# Longitudinal speed of sound and product of resistivity and mean free path of crystals with the Heusler structure

This table lists the longitudinal speed of sound and product of resistivity and mean free path of 7 crystals with the Heusler structure. We calculate all values with PBEsol in VASP 6.6.1.

| crystal | longitudinal speed of sound (km/s) | resistivity × mean free path (×10⁻¹⁶ Ω m²) |
|---|---|---|
| TiAlRu2 | 6.57 | 8.033 |
| LiAl2Rh | 6.50 | 8.310 |
| NbWMo2 | 5.93 | 7.072 |
| MnFeRh2 | 5.74 | 11.998 |
| HfVFe2 | 5.09 | 8.931 |
| LuInCu2 | 4.02 | 13.163 |
| Li2InPb | 2.93 | 10.119 |

A larger product of resistivity and mean free path generally goes with a lower longitudinal speed of sound in this table. TiAlRu2 and NbWMo2 run against this tendency: TiAlRu2 has the larger product of resistivity and mean free path (8.033 ×10⁻¹⁶ Ω m² against 7.072 ×10⁻¹⁶ Ω m²), yet its longitudinal speed of sound is higher (6.57 km/s against 5.93 km/s). The longitudinal speed of sound ranges from 2.93 km/s for Li2InPb to 6.57 km/s for TiAlRu2.